Summary of formation energy and maximum atomic spin moment for crystals that contain silicon

Using VASP with PBE, we calculated the formation energy and maximum atomic spin moment of 18 crystals that contain silicon. The table summarizes the values. The mean atomic mass is taken from the formula of each crystal and was not calculated.

```json
[
  {"crystal": "Mn4Pt3Si", "structure": "C2", "mean atomic mass (u)": 104, "formation energy (eV/atom)": -0.32, "max. spin moment of an atom (μB)": 3.69},
  {"crystal": "La2Mn3Si2", "structure": "P2_1/c", "mean atomic mass (u)": 71, "formation energy (eV/atom)": -0.27, "max. spin moment of an atom (μB)": 2.79},
  {"crystal": "Sr2VSi3", "structure": "Fddd", "mean atomic mass (u)": 52, "formation energy (eV/atom)": -0.17, "max. spin moment of an atom (μB)": 2.59},
  {"crystal": "Be8FeSi4", "structure": "C2/m", "mean atomic mass (u)": 18, "formation energy (eV/atom)": 0.26, "max. spin moment of an atom (μB)": 2.26},
  {"crystal": "Hf2Mn4Si3Ge", "structure": "Pma2", "mean atomic mass (u)": 73, "formation energy (eV/atom)": -0.55, "max. spin moment of an atom (μB)": 2.04},
  {"crystal": "V4Mn2Si3Ge2", "structure": "Ibam", "mean atomic mass (u)": 49, "formation energy (eV/atom)": -0.39, "max. spin moment of an atom (μB)": 2.02},
  {"crystal": "Hf2Mn4Si5", "structure": "Ibam", "mean atomic mass (u)": 65, "formation energy (eV/atom)": -0.57, "max. spin moment of an atom (μB)": 1.87},
  {"crystal": "Ga5Fe7Si2B", "structure": "Pmma", "mean atomic mass (u)": 54, "formation energy (eV/atom)": -0.16, "max. spin moment of an atom (μB)": 1.71},
  {"crystal": "Ni4SiGeO8", "structure": "F-43m", "mean atomic mass (u)": 33, "formation energy (eV/atom)": -1.31, "max. spin moment of an atom (μB)": 1.57},
  {"crystal": "ScCrSi3", "structure": "Cmmm", "mean atomic mass (u)": 36, "formation energy (eV/atom)": -0.25, "max. spin moment of an atom (μB)": 1.08},
  {"crystal": "V3Ag4Si6", "structure": "I4/mmm", "mean atomic mass (u)": 58, "formation energy (eV/atom)": 0.11, "max. spin moment of an atom (μB)": 0.95},
  {"crystal": "Co5SiB2", "structure": "I4/mcm", "mean atomic mass (u)": 43, "formation energy (eV/atom)": -0.34, "max. spin moment of an atom (μB)": 0.84},
  {"crystal": "Hf2Ti2VSi3", "structure": "Pm", "mean atomic mass (u)": 73, "formation energy (eV/atom)": -0.50, "max. spin moment of an atom (μB)": 0.51},
  {"crystal": "Cr4Ga13Si4", "structure": "F-43m", "mean atomic mass (u)": 58, "formation energy (eV/atom)": -0.07, "max. spin moment of an atom (μB)": 0.46},
  {"crystal": "Hf3Fe2Si3", "structure": "Cmcm", "mean atomic mass (u)": 91, "formation energy (eV/atom)": -0.77, "max. spin moment of an atom (μB)": 0.00},
  {"crystal": "Na3Co4Si4", "structure": "I-43m", "mean atomic mass (u)": 38, "formation energy (eV/atom)": -0.20, "max. spin moment of an atom (μB)": 0.00},
  {"crystal": "Co3SiP2", "structure": "Cmc2_1", "mean atomic mass (u)": 44, "formation energy (eV/atom)": -0.49, "max. spin moment of an atom (μB)": 0.00},
  {"crystal": "Y2Ni3Si5", "structure": "Ibam", "mean atomic mass (u)": 49, "formation energy (eV/atom)": -0.80, "max. spin moment of an atom (μB)": 0.00}
]
```

Taking the 5 crystals that contain manganese as one group, their mean maximum atomic spin moment is 2.48 μB. The remaining crystals have a mean of 0.92 μB. Knowing the maximum atomic spin moment of a crystal in this table says little about its formation energy.